Computed volume per atom and density for crystals with the rutile structure

Each of the 11 crystals with the rutile structure below is given with its volume per atom and density. These were calculated with PBE in VASP.

```
crystal  volume per atom (Å³)  density (g/cm³)
NbW2                     21.1             12.1
Co2O                     10.5              7.0
Sn2I                     40.8              4.9
CsTl2                    63.9              4.7
CdSi2                    24.4              3.8
GaP2                     20.4              3.6
ZrSi2                    23.9              3.4
Na2Cd                    37.1              2.4
AlSi2                    20.5              2.2
Rb2Al                    61.0              1.8
Li2F                     14.1              1.3
```

- The density ranges from 1.3 g/cm³ for Li2F to 12.1 g/cm³ for NbW2.
- In this table, the density does not clearly track the volume per atom.
- Density depends on mean atomic mass and volume per atom. It is their ratio. In units of u and Å³, a factor of 1.6605 yields g/cm³.